The table below lists band gaps for 10 crystals of space group C2/m, calculated with HSE06 in VASP. The structures had been relaxed with r2SCAN beforehand. The average atomic mass column is taken from the chemical formula, not computed.

| crystal | mean atomic mass (u) | band gap (eV) |
|---|---|---|
| La2ScAlO6 | 45 | 5.46 |
| Al4CoCu | 38 | 0.00 |
| Ge5Se3S2 | 66 | 0.16 |
| Sc2Al2InN5 | 33 | 2.68 |
| SiO2 | 20 | 8.00 |
| HfMoAs2O2 | 76 | 0.00 |
| Sc4AlInN6 | 34 | 2.06 |
| Ag3SbTe4 | 119 | 0.00 |
| VGaO4 | 31 | 3.62 |
| AlIn3N4 | 53 | 1.71 |

4 of the crystals contain oxygen. Their mean band gap is 4.27 eV, compared with 1.10 eV for the rest. As mean atomic mass goes up, band gap mostly goes down: entries with a higher mean atomic mass usually show a smaller band gap. Compare La2ScAlO6 with Sc2Al2InN5: mean atomic mass 45 u against 33 u, so La2ScAlO6 has the higher mean atomic mass. Its band gap, 5.46 eV, is still larger than the 2.68 eV of Sc2Al2InN5.